**Computed maximum zone-centre phonon frequency without LO shift, mean nearest-neighbour distance and formation energy in a set of crystals of two elements**

The table below lists maximum zone-centre phonon frequency without LO shift, mean nearest-neighbour distance and formation energy for 14 crystals of two elements, calculated with PBEsol in the unnamed plane-wave code. Unlike the other columns, the mean atomic mass was not calculated but derived from the formula.

| crystal | structure | mean atomic mass (u) | max. phonon at Γ, no LO shift (cm⁻¹) | mean nearest-neighbour distance (Å) | formation energy (eV/atom) |
|---|---|---|---|---|---|
| Fe4N | Pm-3m | 47.5 | 597.12 | 2.00 | -0.0979 |
| Cr2Tl | I4/mmm | 102.8 | 333.82 | 2.54 | 0.5620 |
| HfB2 | P6/mmm | 66.7 | 818.86 | 2.04 | -1.0819 |
| RhIr3 | P-6m2 | 169.9 | 223.89 | 2.69 | 0.0599 |
| Ti3Mn | Cu3Au type | 49.6 | 294.21 | 2.78 | 0.0952 |
| SrCu5 | P6/mmm | 67.6 | 256.07 | 2.56 | -0.0423 |
| Ag2Mo3 | C2/m | 100.7 | 211.31 | 2.61 | 0.4476 |
| SrSi2 | P6/mmm | 47.9 | 417.00 | 2.67 | -0.3821 |
| In6Pt | P4/mmm | 126.3 | 147.86 | 2.90 | -0.1383 |
| Ta2Nb3 | R-3m | 128.1 | 191.19 | 2.80 | -0.0072 |
| TiGe3 | I4/mmm | 66.4 | 215.79 | 2.69 | -0.1349 |
| MnNi3 | Cu3Au type | 57.8 | 301.16 | 2.48 | -0.0884 |
| Pd2Ir7 | P-31m | 173.2 | 216.52 | 2.68 | 0.0838 |
| MoSi2 | P6_222 | 50.7 | 417.64 | 2.55 | -0.5774 |

The highest maximum zone-centre phonon frequency without LO shift in the table is that of HfB2, at 818.86 cm⁻¹, and the lowest is that of In6Pt, at 147.86 cm⁻¹. In general, the mean nearest-neighbour distance is smaller where the maximum zone-centre phonon frequency without LO shift is higher. Against the tendency, Ti3Mn shows a higher maximum zone-centre phonon frequency without LO shift than Ag2Mo3 (294.21 cm⁻¹ against 211.31 cm⁻¹) together with a larger mean nearest-neighbour distance (2.78 Å against 2.61 Å).